Below you find the longitudinal speed of sound, volume per atom, Young's modulus and transverse speed of sound for 18 crystals that contain hafnium. The numbers are calculated values. We used PET-MAD-S 1.6 in UPET.

| crystal | structure | longitudinal speed of sound (km/s) | volume per atom (Å³) | Young's modulus (GPa) | transverse speed of sound (km/s) |
|---|---|---|---|---|---|
| HfTi5C3N3 | Cm | 8.593 | 10.24 | 431.65 | 5.1 |
| Hf2SiGeO8 | C2/m | 7.457 | 10.50 | 345.21 | 4.2 |
| ZrHfTi2N4 | P2/m | 7.199 | 10.73 | 356.82 | 4.2 |
| HfTiCN | P4/mmm | 7.150 | 11.00 | 415.46 | 4.2 |
| ZrHfTiN3 | Imm2 | 6.754 | 11.18 | 340.08 | 3.9 |
| Hf4TiN5 | I4/mmm | 5.759 | 11.29 | 331.51 | 3.3 |
| HfGeN2 | P4/mmm | 6.041 | 11.62 | 284.50 | 3.3 |
| HfNbC2 | P4/mmm | 6.834 | 11.75 | 431.71 | 4.1 |
| Zr2Hf2NbC3N2 | Imm2 | 6.819 | 12.13 | 390.27 | 4.1 |
| ZrHf5C3N3 | Cm | 5.984 | 12.16 | 390.51 | 3.7 |
| ZrHf5C6 | C2/m | 6.191 | 12.61 | 407.42 | 3.9 |
| Zr2HfTiSi4 | P2_1 | 6.301 | 16.82 | 222.18 | 3.8 |
| HfTaSi | Pnma | 4.808 | 17.42 | 247.10 | 2.9 |
| ScHfVW2Mo | Cm | 4.725 | 17.74 | 186.82 | 2.5 |
| Hf2Zn | I4/mmm | 3.694 | 19.42 | 116.29 | 1.9 |
| BaHfNCl | R3m | 3.988 | 19.92 | 105.77 | 2.4 |
| HfTiSe4 | Imma | 3.627 | 23.98 | 70.51 | 2.1 |
| Hf4Te3SeS4 | R3m | 3.290 | 27.03 | 60.48 | 1.9 |

Crystals with a larger volume per atom tend to have a lower longitudinal speed of sound. The tendency does not always hold. For Zr2HfTiSi4 the volume per atom is 16.82 Å³, for Hf4TiN5 it is 11.29 Å³. The longitudinal speed of sound of Zr2HfTiSi4 is 6.301 km/s, which is higher than the 5.759 km/s of Hf4TiN5.

The largest volume per atom belongs to Hf4Te3SeS4 (27.03 Å³). The smallest volume per atom belongs to HfTi5C3N3 (10.24 Å³). The 9 crystals that contain nitrogen have a mean volume per atom of 12.25 Å³. For the others the mean is 17.47 Å³. One caution: whether all of these crystals can actually be made is not something these calculations show. Some exist only on paper.